## Crystals of space group R-3: band gaps

For 7 crystals of space group R-3, the band gaps were calculated with LAK using VASP 6.6.1. The results are collected in the following table. Structural relaxation had been performed separately, with PBEsol, before the values reported here were computed. Unlike the other columns, the mean atomic mass is derived from the formula alone and not from the calculations.

| crystal | band gap (eV) | mean atomic mass (u) |
|---|---|---|
| Sc2SnPbO6 | 3.9 | 51.2 |
| La4ZrHf2O12 | 4.8 | 62.9 |
| TaAl10Co | 0.0 | 42.5 |
| VMnB2O6 | 0.0 | 22.3 |
| Y2SnPbO6 | 3.7 | 60.0 |
| La2SnPbO6 | 2.8 | 70.0 |
| Al10CoMo | 0.0 | 35.4 |

Descending one group of the periodic table in the series Sc2SnPbO6 3.9 eV, Y2SnPbO6 3.7 eV, La2SnPbO6 2.8 eV, the band gap decreases at every step. The data suggest that mean atomic mass and band gap are linked, in the sense that a larger band gap is mostly found together with a higher mean atomic mass. A counterexample is provided by La2SnPbO6 and Sc2SnPbO6. The former has the higher mean atomic mass, 70.0 u as opposed to 51.2 u, but the smaller band gap, 2.8 eV as opposed to 3.9 eV.